The following table gives calculated values for 13 crystals that contain copper: the density of states near the Fermi level and Fermi velocity, obtained with PBEsol in CP2K. The structures used here come from an earlier relaxation with r2SCAN. Of the listed quantities, the mean atomic mass is the one that does not depend on the calculations, since the formula determines it.

```
crystal           mean atomic mass (u)  DOS within 0.2 eV of the Fermi level (states/eV per atom)  mean Fermi velocity (×10⁵ m/s)
TiAlCoCu (Pmm2)                     49                                                        0.8                             3.2
AlCuRuW (Pmmm)                      94                                                        0.5                             5.2
TiCu2W (P4mm)                       90                                                        1.1                             2.2
AlCuPd2 (P4/mmm)                    76                                                        0.2                             7.2
TiNbCu2 (P4mm)                      67                                                        0.5                             3.6
Zn2CuPd (P4/mmm)                    75                                                        0.3                             8.7
ZrCuN2 (P3m1)                       46                                                        0.9                             2.4
AlCuPt2 (P4/mmm)                   120                                                        0.2                             6.0
MgZn2Cu (P4/mmm)                    55                                                        0.2                            11.9
Al3Cu (P4/mmm)                      36                                                        0.3                            11.1
Cu2Ag (P-3m1)                       78                                                        0.3                            11.0
Zr2Cu (I4/mmm)                      82                                                        0.6                             4.0
CdCu2 (I4/mmm)                      80                                                        0.3                            11.0
```

The Fermi velocity ranges from 2.2 ×10⁵ m/s for TiCu2W to 11.9 ×10⁵ m/s for MgZn2Cu. The density of states near the Fermi level mostly runs against the Fermi velocity: crystals with a higher Fermi velocity generally show a lower density of states near the Fermi level. Not every pair follows the tendency. Al3Cu has the higher Fermi velocity (11.1 ×10⁵ m/s, compared with 7.2 ×10⁵ m/s for AlCuPd2), yet its density of states near the Fermi level is higher (0.3 states/eV per atom, compared with 0.2 states/eV per atom). The comparison of Cu2Ag with AlCuPt2 shows the same kind of departure. Although Cu2Ag has a higher Fermi velocity than AlCuPt2 (11.0 ×10⁵ m/s versus 6.0 ×10⁵ m/s), its density of states near the Fermi level is higher, 0.3 states/eV per atom as opposed to 0.2 states/eV per atom.